# Films that contain oxygen, electron affinity, band gap and ionisation energy

The table gives electron affinity, band gap and ionisation energy for 9 films that contain oxygen, calculated with PBEsol in SIESTA. The crystal structures were relaxed beforehand with LDA.

| crystal | crystal structure | film | electron affinity (eV) | band gap (eV) | ionisation energy (eV) |
|---|---|---|---|---|---|
| ZrSiO4(110) | I4_1/amd | 4.6 Å | 3.7 | 4.0 | 7.68 |
| YTaO4(010) | P2/c | 16.1 Å | 3.3 | 4.2 | 7.44 |
| TiO2(110) | P4_2/mnm | 9.7 Å | 5.9 | 1.4 | 7.28 |
| LiNbO3(11-20) | R3c | 7.6 Å | 4.4 | 2.6 | 7.01 |
| Al2O3(001) | C2/m | 21.7 Å | 3.7 | 3.0 | 6.68 |
| ScInO3(0001) | R-3 | 14.2 Å | 3.1 | 3.1 | 6.19 |
| TaNbO5(100) | Pmn2_1 | 9.5 Å | 4.0 | 1.9 | 5.90 |
| Au4S3O3(100) | C2 | 8.6 Å | 5.6 | 0.3 | 5.89 |
| LaYSc2O6(010) | Cm | 3.4 Å | 1.9 | 3.1 | 4.94 |

TiO2(110) has the largest electron affinity in the table, 5.9 eV. The smallest belongs to LaYSc2O6(010), with 1.9 eV. As a rule, though not in every case, the crystals with a larger band gap have a smaller electron affinity. An exception is YTaO4(010). Its band gap, 4.2 eV, is larger than that of LaYSc2O6(010), 3.1 eV, but its electron affinity, 3.3 eV, is larger than the 1.9 eV of LaYSc2O6(010).